Electron affinity, mean nearest-neighbour distance, ionisation energy and band gap for a set of films that contain arsenic

The table below lists the calculated electron affinity, mean nearest-neighbour distance, ionisation energy and band gap of 9 films that contain arsenic, obtained with PBEsol in the unnamed code.

```
crystal,crystal structure,film,electron affinity (eV),mean nearest-neighbour distance (Å),ionisation energy (eV),band gap (eV)
KNa2AsO4(100),I-42m,8.6 Å,3.0,1.960,6.3,3.2
Al4Sb3As(11-20),R3m,4.3 Å,3.8,2.538,5.3,1.5
Ga2In3As3P2(11-20),R3m,8.2 Å,4.0,2.463,5.1,1.1
AlGa2In3As3P3(010),Cm,12.2 Å,4.1,2.435,5.0,1.0
Ga3In2As5(11-20),R3m,8.2 Å,4.0,2.475,5.0,1.0
Ga2AsN(11-20),R3m,5.4 Å,4.6,2.040,5.0,0.4
RbPb2AsBr2(11-20),P-6m2,8.6 Å,3.3,3.002,4.0,0.7
BaMg2As2(11-20),P-3m1,6.7 Å,3.2,2.754,3.9,0.7
La5As4P(100),Immm,4.3 Å,2.6,2.811,3.5,0.9
```

If the rows are compared pairwise, the one with the larger band gap usually also has the higher ionisation energy. La5As4P(100) runs against this trend. Its band gap is larger than that of Ga2AsN(11-20) (0.9 eV against 0.4 eV), yet its ionisation energy is lower (3.5 eV against 5.0 eV). Reading down the column, KNa2AsO4(100) has the largest band gap, 3.2 eV, and Ga2AsN(11-20) the smallest, 0.4 eV.